For 11 crystals of space group Cmc2_1, the following table gives the volume per atom and net spin moment per atom. All values were calculated with PBE, using VASP.

```
crystal,volume per atom (Å³),net moment per atom (μB)
Ti4FeSiB,13.48,0.00
VMn5As4,14.56,1.28
Fe7AsP6,11.83,0.00
Mn2InCu3,14.69,0.03
Co6As3P,12.31,0.12
Mn4MoBP,11.08,0.33
VCr4SiC,10.97,0.00
Mn5CoSiAs3,13.42,1.11
CoPd3Bi4,21.27,0.00
Ca4Mn5Ge6,20.85,0.18
CaMn4Pd,17.70,0.00
```

Averaged over the 4 crystals that contain arsenic, the net spin moment per atom is 0.63 μB. Over the remaining crystals it is 0.08 μB. In this table, net spin moment per atom and volume per atom show no clear relation to each other. As a rule, PBE overestimates volumes a little, so the resulting densities are a little too low. It should be borne in mind that such calculations say nothing about whether each of these crystals can be prepared. Some are known only on paper.